**Data for crystals of space group I-4m2 that contain phosphorus: mean nearest-neighbour distance and elastic constant C12**

The 6 crystals of space group I-4m2 that contain phosphorus below are listed with their mean nearest-neighbour distance and elastic constant C12, computed by MACE-MPA-0 in MACE.

```
crystal	mean nearest-neighbour distance (Å)	C12 (GPa)
Al5As4P	2.4495	45
AlGa2P3	2.3813	39
Ga3As2P	2.4404	33
Ga5As4P	2.4579	30
In5As4P	2.6555	28
CaLiNiP2	2.4735	20
```

The table shows a broad inverse relation between elastic constant C12 and mean nearest-neighbour distance: a higher elastic constant C12 usually accompanies a smaller mean nearest-neighbour distance. The trend does not hold for Al5As4P relative to AlGa2P3: elastic constant C12 45 GPa against 39 GPa, mean nearest-neighbour distance 2.4495 Å against 2.3813 Å. The crystal with the higher elastic constant C12 thus has the larger mean nearest-neighbour distance. In the series Al5As4P 45 GPa, Ga5As4P 30 GPa, In5As4P 28 GPa, only one element changes, descending its group, and the elastic constant C12 falls at every step. No crystal in the table exceeds Al5As4P in elastic constant C12 (45 GPa), and none falls below CaLiNiP2 (20 GPa).